# On the minimum optical phonon frequency, volume per atom, density and minimum direct gap of crystals that contain tellurium

The table lists minimum optical phonon frequency, volume per atom, density and minimum direct gap for 6 crystals that contain tellurium, calculated with PW91 in VASP 6.6.1.

```
crystal        structure  min. optical phonon at Γ (cm⁻¹)  volume per atom (Å³)  density (g/cm³)  minimum direct gap (eV)
Li3GaPbTe4         P-43m                            25.67                  32.0              4.7                      0.7
Pb3TeSe2           P-3m1                            35.66                  31.6              7.9                      0.5
MgCdTeS             P3m1                            40.74                  29.8              4.1                      0.6
ZnCdTe2            P-4m2                            40.74                  32.8              5.5                      0.7
SrLi3GaTe4         P-43m                            44.99                  32.1              4.0                      0.7
Na2Te       antifluorite                           132.94                  32.8              2.9                      2.0
```

With 132.94 cm⁻¹, Na2Te tops the table in minimum optical phonon frequency. At the bottom is Li3GaPbTe4, with 25.67 cm⁻¹. Broadly, a crystal with a higher density has a lower minimum optical phonon frequency. This does not hold for Pb3TeSe2 and Li3GaPbTe4. Although Pb3TeSe2 has the higher density (7.9 g/cm³ against 4.7 g/cm³), its minimum optical phonon frequency of 35.66 cm⁻¹ is higher than the 25.67 cm⁻¹ of Li3GaPbTe4. Volumes from PW91 are usually slightly larger than measured ones, which makes the densities slightly too low.